## Minimum direct gaps of crystals that contain aluminium

This entry covers 13 crystals that contain aluminium. Their minimum direct gaps come from PBEsol+D3(BJ) calculations run in GPAW. Each crystal structure had first been relaxed with r2SCAN, and these calculations build on that. The mean atomic mass needs no calculation, since the formula alone fixes it.

```
crystal             mean atomic mass (u)  minimum direct gap (eV)
AlAgTe2 (P-4m2)                       98                     0.53
AlGaIn2As4 (P-42m)                    78                     0.22
AlAgSe2 (P-4m2)                       73                     0.69
GaAlAs2 (I-42d)                       62                     1.21
Al2InSbP2 (Imm2)                      59                     0.26
Al3GaIn2As3P3 (Cm)                    58                     1.26
Al6SbAs4P (P3m1)                      51                     0.55
AlGaAsP (R3m)                         51                     1.21
AlGaAsP (Cm)                          51                     1.52
AlAgS2 (P6_3/mmc)                     50                     1.76
AlAgS2 (P-4m2)                        50                     1.44
Al3As2P (I-4m2)                       44                     1.74
Al2InP2N (Imm2)                       41                     0.85
```

The minimum direct gap ranges from 0.22 eV for AlGaIn2As4 up to 1.76 eV for AlAgS2 (P6_3/mmc). As a rule, the mean atomic mass goes down as the minimum direct gap goes up, though not in every case. AlGaAsP (Cm) and Al2InP2N go against this: AlGaAsP (Cm) has a minimum direct gap of 1.52 eV and Al2InP2N one of 0.85 eV, but the mean atomic mass is 51 u for AlGaAsP (Cm) and 41 u for Al2InP2N, so that of AlGaAsP (Cm) is higher. The same break in the trend shows up for GaAlAs2 and Al6SbAs4P. Although GaAlAs2 has the larger minimum direct gap of the two (1.21 eV versus 0.55 eV), its mean atomic mass (62 u) is higher than that of Al6SbAs4P (51 u). For the 4 crystals that contain indium, the mean minimum direct gap is 0.65 eV, while the other crystals average 1.18 eV. In the series AlAgS2 (P-4m2) 1.44 eV, AlAgSe2 0.69 eV, AlAgTe2 0.53 eV, only one element changes, moving down its group, and the minimum direct gap goes down at every step.